# Calculated density and formation energy of crystals of space group I4/mcm that contain bismuth

I've put the density and formation energy of 9 crystals of space group I4/mcm that contain bismuth into the table below. The figures come from PBEsol calculations run in VASP. The mean atomic mass follows from the formula alone and needs no calculation of this kind.

\begin{tabular}{lrrr}
\hline
crystal & density (g/cm³) & mean atomic mass (u) & formation energy (eV/atom) \\
\hline
Y5Pd2Bi & 7.1 & 108.29 & -0.7223 \\
AlBiO3 & 8.8 & 56.79 & -2.1854 \\
SrBiNO2 & 7.7 & 68.52 & -1.0405 \\
Y5Pt2Bi & 8.6 & 130.46 & -0.9400 \\
WBi2 & 14.3 & 200.60 & 0.5756 \\
CuBi2 & 11.4 & 160.50 & 0.1578 \\
Ba4NaBi3O & 6.3 & 135.03 & -1.2525 \\
TlBiTe2 & 8.4 & 167.14 & -0.1404 \\
Y5Ni2Bi & 6.6 & 96.36 & -0.4812 \\
\hline
\end{tabular}

On the whole, crystals with a higher mean atomic mass also have a higher formation energy, though not without exceptions. Ba4NaBi3O goes against this: its mean atomic mass is higher than that of Y5Ni2Bi (135.03 u against 96.36 u), yet its formation energy is lower (−1.2525 eV/atom against −0.4812 eV/atom).